# Summary of formation energy, volume per atom and minimum direct gap in crystals of four elements

Using Quantum ESPRESSO 7.5 with PBE, we computed formation energy, volume per atom and minimum direct gap for 18 crystals of four elements. The values follow. Mean atomic masses come directly from the formulas, not from the calculations.

```
crystal,mean atomic mass (u),formation energy (eV/atom),volume per atom (Å³),minimum direct gap (eV)
Al3GaAs2P2 (Fmm2),45.3,-0.5092,22.19,1.499
YScIn2N4 (Pmm2),52.4,-0.7279,13.07,1.403
ScAlInN3 (Imm2),38.1,-0.8096,11.06,1.922
YAl2InN4 (P-42m),39.2,-0.8931,13.64,1.777
Cu4SiCO6 (C2),32.5,-1.0398,14.63,1.550
MgCd2SnO4 (Amm2),54.0,-1.3364,15.61,0.860
La3Sn2N3O4 (Immm),63.3,-1.6333,14.92,1.659
YSc3AlN5 (R3m),32.1,-1.6540,11.51,1.136
SnPbB2O6 (R-3),44.4,-1.9442,12.48,3.684
CsZr2BiO6 (P4/mmm),62.0,-2.4182,14.83,2.545
Sc2AsPO8 (I-4m2),27.0,-2.5223,11.45,3.908
HfTi2GeO8 (P422),39.6,-2.5438,10.15,0.503
BaZr2SnO6 (Pmm2),53.4,-2.8309,15.06,3.100
Ca2NbAlO6 (P4/mmm),29.6,-2.9143,11.83,1.768
Sc2ZrPbO6 (Pmn2_1),48.4,-2.9508,12.79,3.076
SrCaTi2O6 (P4mm),31.9,-3.1248,12.21,2.481
Sr2ZrHfO6 (P4/mcc),54.1,-3.3352,14.08,3.949
Sr2ZrHfO6 (P4/mbm),54.1,-3.3354,14.08,3.933
```

Where the volume per atom is larger, the mean atomic mass is usually higher too. This does not hold for Al3GaAs2P2 and Sr2ZrHfO6 (P4/mcc). Although Al3GaAs2P2 has the larger volume per atom (22.19 Å³ against 14.08 Å³), its mean atomic mass of 45.3 u is lower than the 54.1 u of Sr2ZrHfO6 (P4/mcc).